Density and transverse speed of sound across crystals that contain gallium

This covers 11 crystals that contain gallium. For each one the table gives density and transverse speed of sound, calculated with r2SCAN in the unnamed plane-wave code.

```
crystal	structure	density (g/cm³)	transverse speed of sound (km/s)
GaInAg2Te4	I-4	5.838	1.644
AlGaInSb3	Cm	5.145	2.388
Al2Ga2Sb2PN	P2	4.709	2.725
ZnGaCuS3	Cm	4.305	2.933
GaIn5N6	P31m	6.805	3.053
GaInP2	Cm	4.475	3.132
AlGaAsN	P222_1	4.801	3.558
Ga2GeO5	C2/c	5.497	3.588
ScGa3O6	R3	5.735	4.008
LaYGa2O6	P4/mmm	6.812	4.085
Sc2AlGaN4	Cm	4.943	5.336
```

ZnGaCuS3 has the lowest density here, 4.305 g/cm³. At the other end is LaYGa2O6, with 6.812 g/cm³. There is no clear trend between transverse speed of sound and density in these crystals. The 3 crystals that contain oxygen have a mean density of 6.015 g/cm³. The others average 5.128 g/cm³.